Table of bulk modulus, mean nearest-neighbour distance, Young's modulus and Poisson's ratio for crystals that contain tellurium

The bulk modulus, mean nearest-neighbour distance, Young's modulus and Poisson's ratio of 10 crystals that contain tellurium were calculated with AM05 in SIESTA 5.4.2 and are tabulated below.

```
crystal	structure	bulk modulus (GPa)	mean nearest-neighbour distance (Å)	Young's modulus (GPa)	Poisson's ratio
NbCu3Te4	P-43m	31.22	2.61	53.48	0.21
NaGa2AgTe4	I-4	33.07	2.71	27.44	0.36
NaLiHgTe2	P-4m2	33.39	2.90	28.97	0.36
MgCd2Te3	P6_3mc	35.47	2.83	32.61	0.35
CdTe	wurtzite	36.16	2.84	33.67	0.34
SnTe	rock salt	45.88	3.17	75.51	0.23
Cd2TeSe	P3m1	46.19	2.68	36.93	0.37
Sn5Te4S	I4/mmm	49.45	3.04	72.02	0.26
Zn2TeSe	P3m1	61.07	2.52	63.18	0.33
ReTeS	F-43m	77.39	2.49	113.88	0.25
```

NbCu3Te4 has the lowest Poisson's ratio (0.21), and Cd2TeSe the highest (0.37). In most cases the Poisson's ratio is lower where the Young's modulus is higher.

The tendency does not hold for Cd2TeSe and MgCd2Te3: the Young's modulus of Cd2TeSe is higher (36.93 GPa against 32.61 GPa), while its Poisson's ratio is higher (0.37 against 0.35). Crystals that contain cadmium, 3 in number, average a Poisson's ratio of 0.35, the others 0.29.